### Elastic constant C44, elastic constant C33 and formation energy computed for crystals of space group P4/mmm

For 8 crystals of space group P4/mmm, the elastic constant C44, elastic constant C33 and formation energy were calculated at the WC level using SIESTA. The results are collected in the following table.

```
crystal     C44 (GPa)  C33 (GPa)  formation energy (eV/atom)
NaAuCl2             4       83.2                     −1.0097
Cs2AuBiBr6          5       43.4                     −1.2369
BaCa2PbSe           9       85.8                     −0.9946
SrCaPBr            20      147.7                     −1.6045
CaCuO2             44      193.4                     −1.9989
Sr2ZrPbO6          61      286.6                     −2.5593
Al2NiRu           122      340.1                     −0.7022
ScInN2            131      299.5                     −1.0892
```

Within this set, the formation energy does not follow the elastic constant C44 in any clear way. Reading down the formation energy column, the highest value is that of Al2NiRu, −0.7022 eV/atom, and the lowest value is that of Sr2ZrPbO6, −2.5593 eV/atom.